### Calculated density of states near the Fermi level and Fermi velocity across crystals that contain aluminium

For 8 crystals that contain aluminium, the table reports density of states near the Fermi level and Fermi velocity. All entries come from SCAN+rVV10 calculations run in VASP 6.6.1.

```
crystal               DOS within 0.2 eV of the Fermi level (states/eV per atom)  mean Fermi velocity (×10⁵ m/s)
AlFe3 (Fm-3m)                                                             0.987                           2.875
TiAl (P4/mmm)                                                             0.760                           4.166
Al2Co (antifluorite)                                                      0.584                           6.028
Al2Ru (antifluorite)                                                      0.381                           8.133
Al2Ir (antifluorite)                                                      0.393                           8.920
Al2Pt (antifluorite)                                                      0.375                          10.348
AlPt (P4/mmm)                                                             0.312                          10.557
AlCu3 (Fm-3m)                                                             0.251                          12.292
```

As a rule, though not always, the entries with a higher density of states near the Fermi level show a lower Fermi velocity. For Al2Ir (density of states near the Fermi level 0.393 states/eV per atom, Fermi velocity 8.920 ×10⁵ m/s) and Al2Ru (density of states near the Fermi level 0.381 states/eV per atom, Fermi velocity 8.133 ×10⁵ m/s), the tendency fails: the higher density of states near the Fermi level belongs to Al2Ir, yet its Fermi velocity is higher. At 0.987 states/eV per atom, the density of states near the Fermi level of AlFe3 is the highest listed. AlCu3 sits at the other end with 0.251 states/eV per atom.